## Calculated maximum instantaneous d-shell moment, maximum lasting d-shell moment and band gap of crystals that contain lanthanum

Using PBEsol+DMFT in w2dynamics 1.1.5 on the bands of Quantum ESPRESSO 7.5, I worked out the maximum instantaneous d-shell moment, maximum lasting d-shell moment and band gap for 10 crystals that contain lanthanum, and these calculated values make up the table below. Prior to the calculations reported here, each structure was relaxed with PBEsol. The calculations assume a paramagnet at 600 K. The column for mean atomic mass follows from the formula alone and did not need any calculation.

| crystal | structure | max. instantaneous moment of a d shell (μB) | max. lasting moment of a d shell (μB) | band gap (eV) | mean atomic mass (u) |
|---|---|---|---|---|---|
| La2MnCdO6 | R-3 | 3.163 | 2.96 | 2.79 | 54 |
| LaRu2Ge2 | I4/mmm | 1.466 | 0.07 | 0.00 | 97 |
| LaRh2Ge2 | I4/mmm | 1.202 | 0.07 | 0.00 | 98 |
| LaMnGe | P4/nmm | 2.996 | 2.53 | 0.00 | 89 |
| Ba2LaRuO6 | R-3 | 2.707 | 2.40 | 1.36 | 61 |
| La2MnZnO6 | R-3 | 3.154 | 2.95 | 2.40 | 49 |
| La2MnNiO6 | R-3 | 3.149 | 2.96 | 2.77 | 49 |
| La2MnCoO6 | R-3 | 3.153 | 2.97 | 2.31 | 49 |
| La2MgMnO6 | R-3 | 3.120 | 2.91 | 2.56 | 45 |
| CaLa2MnO6 | R-3 | 3.151 | 2.95 | 2.19 | 47 |

Broadly speaking, the maximum instantaneous d-shell moment and the maximum lasting d-shell moment rise together, though there are some exceptions. La2MnZnO6 goes against this. Its maximum instantaneous d-shell moment is larger than that of La2MnNiO6 (3.154 μB against 3.149 μB), yet its maximum lasting d-shell moment is smaller (2.95 μB against 2.96 μB).

Averaged over the 7 crystals that contain manganese, the maximum instantaneous d-shell moment is 3.127 μB, compared with 1.792 μB for the rest. La2MnCdO6 comes out with the largest maximum instantaneous d-shell moment in the table, 3.163 μB, whilst LaRh2Ge2 has the smallest maximum instantaneous d-shell moment, 1.202 μB.

These results do not show whether all of the crystals can be made in practice, and some of them have only been proposed on paper.